## Density and mean nearest-neighbour distance of crystals that contain iridium

9 crystals that contain iridium. Columns: density and mean nearest-neighbour distance. Values calculated with PET-OMat-S, run in UPET.

| crystal | structure | density (g/cm³) | mean nearest-neighbour distance (Å) |
|---|---|---|---|
| IrWO4 | P2_1/c | 10.54 | 2.0079 |
| Li2IrReO6 | R-3 | 7.96 | 1.9321 |
| LaIrGe3 | I4mm | 8.93 | 2.6071 |
| CoIr2 | Immm | 18.46 | 2.6209 |
| Pt3IrSi3Ge | Pm | 12.57 | 2.4364 |
| PtIrW2 | Pmm2 | 20.42 | 2.7545 |
| Ir2WMoO8 | P-1 | 9.52 | 2.0068 |
| Sr2CoIrO6 | I4/m | 6.87 | 2.0917 |
| NbCo2Ir | Heusler | 12.39 | 2.5984 |

Range of density: from 6.87 g/cm³ for Sr2CoIrO6 to 20.42 g/cm³ for PtIrW2. Crystals with a larger mean nearest-neighbour distance mostly have a higher density as well.

LaIrGe3 vs IrWO4: the mean nearest-neighbour distance of LaIrGe3 is larger (2.6071 Å vs 2.0079 Å), its density lower (8.93 g/cm³ vs 10.54 g/cm³). Contrary to the trend. Sr2CoIrO6 against Ir2WMoO8 is a further case. The mean nearest-neighbour distance of Sr2CoIrO6 is larger (2.0917 Å against 2.0068 Å), while its density, at 6.87 g/cm³, is lower than the 9.52 g/cm³ found for Ir2WMoO8.